For 9 films with (100) faces, the electron affinity, ionisation energy and band gap were calculated with HSE03 using VASP 6.6.1, and the results are collected in the following table. Before these calculations, all structures were relaxed with PBEsol.

```
crystal           crystal structure    film  electron affinity (eV)  ionisation energy (eV)  band gap (eV)
LaCuSeO(100)                 P4/nmm   8.0 Å                    1.86                    4.13            2.3
KC(100)                        Immm  11.7 Å                    0.95                    4.55            3.6
Te2Se(100)                       C2  14.4 Å                    4.11                    4.92            0.8
HfWO4(100)                     P2_1   9.8 Å                    4.26                    4.94            0.7
AlGaInBiSb4(100)                I-4   6.4 Å                    4.05                    5.04            1.0
Hg3Te2Se(100)                 I-4m2   6.8 Å                    4.19                    5.28            1.1
Al2GaSb2As(100)                Imm2   6.4 Å                    4.81                    5.29            0.5
MgHg2SeS2(100)                I-4m2   8.4 Å                    4.35                    6.07            1.7
HfTiO4(100)                   I-4m2   3.9 Å                    3.03                    8.11            5.1
```

In most cases, a crystal with a larger electron affinity has a smaller band gap. Against this trend, MgHg2SeS2(100) has a larger electron affinity than Te2Se(100) (4.35 eV and 4.11 eV), but a band gap that is larger, 1.7 eV as opposed to 0.8 eV. With 4.81 eV, Al2GaSb2As(100) shows the largest electron affinity of the set, whereas KC(100), at 0.95 eV, shows the smallest electron affinity.